Here are 11 crystals that contain phosphorus, each with its effective electron mass, band gap and effective hole mass as calculated by SCAN. The calculations were run in GPAW. The crystal structures used here had been relaxed beforehand with a different method, PBEsol.

```
crystal,electron mass (mₑ),band gap (eV),hole mass (mₑ)
ScAl3Ga4P8 (Fmm2),0.430,1.89,0.46
Al2InAs2P (P3m1),0.341,1.21,0.23
Mg3P2 (P-3m1),0.339,1.59,0.34
Al6SbAs3P2 (P31m),0.308,1.96,0.35
InB3P4 (I-42m),0.298,0.83,0.26
Al3P2N (P3m1),0.206,0.48,0.39
AlGaIn2P4 (Pm),0.162,1.35,0.24
Al2BAs2P (P3m1),0.152,0.90,0.27
GaIn5P6 (P3m1),0.098,0.82,0.18
Ga2In4As3P3 (Cm),0.046,0.56,0.11
GaIn2As2P (Cm),0.033,0.45,0.09
```

The effective hole mass ranges from 0.09 mₑ for GaIn2As2P up to 0.46 mₑ for ScAl3Ga4P8. There is a general tendency in the table for a larger effective electron mass to go along with a larger effective hole mass. One exception is Al2InAs2P. Its effective electron mass of 0.341 mₑ is larger than the 0.206 mₑ of Al3P2N, but its effective hole mass, at 0.23 mₑ, is smaller than that of Al3P2N, at 0.39 mₑ.